The maximum shift of a host atom and outward shift of the neighbours in this table came from PET-OMat-S calculations run in UPET 0.3.1, one for each of the 13 gallium vacancies.

```json
[
  {"crystal": "Ga3In2Sb5", "crystal structure": "R3m", "defect": "Ga vacancy (site 2 of 3), cell of 29 atoms", "max. shift of a host atom (Å)": 0.61, "mean outward shift of neighbours (Å)": -0.256},
  {"crystal": "LiGa", "crystal structure": "Fd-3m", "defect": "Ga vacancy, cell of 31 atoms", "max. shift of a host atom (Å)": 0.59, "mean outward shift of neighbours (Å)": -0.316},
  {"crystal": "Ga2SbP", "crystal structure": "P3m1", "defect": "Ga vacancy (next to 1 P and 3 Sb), cell of 35 atoms", "max. shift of a host atom (Å)": 0.46, "mean outward shift of neighbours (Å)": -0.368},
  {"crystal": "Al2Ga3Sb5", "crystal structure": "R3m", "defect": "Ga vacancy (site 2 of 3), cell of 29 atoms", "max. shift of a host atom (Å)": 0.38, "mean outward shift of neighbours (Å)": -0.248},
  {"crystal": "AlGa4Sb5", "crystal structure": "R3m", "defect": "Ga vacancy (site 3 of 4), cell of 29 atoms", "max. shift of a host atom (Å)": 0.35, "mean outward shift of neighbours (Å)": -0.258},
  {"crystal": "AlGa3O6", "crystal structure": "R3", "defect": "Ga vacancy (site 2 of 3), cell of 39 atoms", "max. shift of a host atom (Å)": 0.30, "mean outward shift of neighbours (Å)": 0.153},
  {"crystal": "AlGa5As6", "crystal structure": "P3m1", "defect": "Ga vacancy (site 2 of 5), cell of 35 atoms", "max. shift of a host atom (Å)": 0.26, "mean outward shift of neighbours (Å)": -0.168},
  {"crystal": "GaAs", "crystal structure": "zinc blende", "defect": "Ga vacancy, cell of 53 atoms", "max. shift of a host atom (Å)": 0.25, "mean outward shift of neighbours (Å)": -0.250},
  {"crystal": "AlGa4InN6", "crystal structure": "Cm", "defect": "Ga vacancy (site 2 of 4), cell of 35 atoms", "max. shift of a host atom (Å)": 0.23, "mean outward shift of neighbours (Å)": 0.205},
  {"crystal": "Ga3AlAs4", "crystal structure": "Pmm2", "defect": "Ga vacancy (site 2 of 2), cell of 31 atoms", "max. shift of a host atom (Å)": 0.21, "mean outward shift of neighbours (Å)": -0.209},
  {"crystal": "Al2GaInP4", "crystal structure": "P3m1", "defect": "Ga vacancy, cell of 31 atoms", "max. shift of a host atom (Å)": 0.16, "mean outward shift of neighbours (Å)": -0.030},
  {"crystal": "GaP", "crystal structure": "zinc blende", "defect": "Ga vacancy, cell of 31 atoms", "max. shift of a host atom (Å)": 0.13, "mean outward shift of neighbours (Å)": -0.128},
  {"crystal": "La3Mg3Ga2Tl", "crystal structure": "P3", "defect": "Ga vacancy (next to 3 La and 6 Mg), cell of 26 atoms", "max. shift of a host atom (Å)": 0.06, "mean outward shift of neighbours (Å)": -0.001}
]
```

On the whole, outward shift of the neighbours and maximum shift of a host atom pulled in opposite directions here. Where the outward shift of the neighbours was larger, the maximum shift of a host atom was mostly smaller. One exception was the Ga vacancy in AlGa3O6 against the Ga vacancy in Ga3AlAs4. The Ga vacancy in AlGa3O6 had the larger outward shift of the neighbours (0.153 Å against −0.209 Å), yet its maximum shift of a host atom was larger, 0.30 Å against 0.21 Å. Of all the crystals, the Ga vacancy in Ga3In2Sb5 had the largest maximum shift of a host atom, 0.61 Å, and the Ga vacancy in La3Mg3Ga2Tl had the smallest maximum shift of a host atom, 0.06 Å.